Here are mean nearest-neighbour distance and formation energy for 10 crystals that contain strontium. None of these are measured. They were calculated with PBEsol in VASP 6.6.1. The mean atomic mass does not depend on the method. It follows from the formula.

| crystal | mean atomic mass (u) | mean nearest-neighbour distance (Å) | formation energy (eV/atom) |
|---|---|---|---|
| SrMg2CO (P3m1) | 32.85 | 2.316 | −0.75 |
| Sr2FeSO6 (Fm-3m) | 35.91 | 1.951 | −1.89 |
| SrLi2GeS4 (I-42m) | 37.80 | 2.381 | −1.28 |
| Sr2TiSnO6 (P4/mmm) | 43.78 | 2.123 | −2.79 |
| SrMnP2 (P4/nmm) | 51.13 | 2.568 | −0.72 |
| SrTeO3 (P2_1/m) | 52.64 | 2.035 | −2.02 |
| Sr2HfRuO6 (P4/mmm) | 55.08 | 2.148 | −2.67 |
| SrNi2Ag3 (P6/mmm) | 88.10 | 2.705 | 0.01 |
| SrGaSn (P6_3/mmc) | 92.02 | 2.919 | −0.59 |
| BaSrPd4As4 (Cmmm) | 95.03 | 2.703 | −0.79 |

The formation energy ranges from −2.79 eV/atom for Sr2TiSnO6 to 0.01 eV/atom for SrNi2Ag3. As a rule, a higher formation energy comes with a larger mean nearest-neighbour distance. The rule is not strict. Sr2FeSO6 and Sr2TiSnO6 are one exception. The formation energy of Sr2FeSO6 is higher (−1.89 eV/atom against −2.79 eV/atom). But its mean nearest-neighbour distance is smaller (1.951 Å against 2.123 Å). Split the table in two. The 5 crystals that contain oxygen have a mean formation energy of −2.02 eV/atom. The rest have a mean of −0.67 eV/atom.